## Computed lattice parameter a and minimum direct gap in crystals of space group P-6m2 that contain arsenic

For 6 crystals of space group P-6m2 that contain arsenic I calculated the lattice parameter a and minimum direct gap with r2SCAN+rVV10, using VASP, and the following table sets out the results. I have included the mean atomic mass, but it was not calculated in the same sense as the other columns. It comes from the formula alone.

| crystal | mean atomic mass (u) | a (Å) | minimum direct gap (eV) |
|---|---|---|---|
| GaBAs2 | 57.6 | 3.758 | 0.79 |
| ScPbAsBr2 | 97.4 | 4.354 | 1.30 |
| AlBAsN | 31.7 | 3.243 | 0.85 |
| B3AsN2 | 22.6 | 2.887 | 0.27 |
| BAs | 42.9 | 3.367 | 0.88 |
| AlBAs2 | 46.9 | 3.775 | 1.01 |

- Of the crystals in the table, ScPbAsBr2 has the largest minimum direct gap (1.30 eV) and B3AsN2 the smallest (0.27 eV).
- If I compare two crystals from the table, the one with the larger minimum direct gap more often than not has the larger lattice parameter a.
- I would point to AlBAsN and GaBAs2 as a case that goes against this. Although AlBAsN has the larger minimum direct gap (0.85 eV, compared with 0.79 eV), its lattice parameter a (3.243 Å) is smaller than that of GaBAs2 (3.758 Å).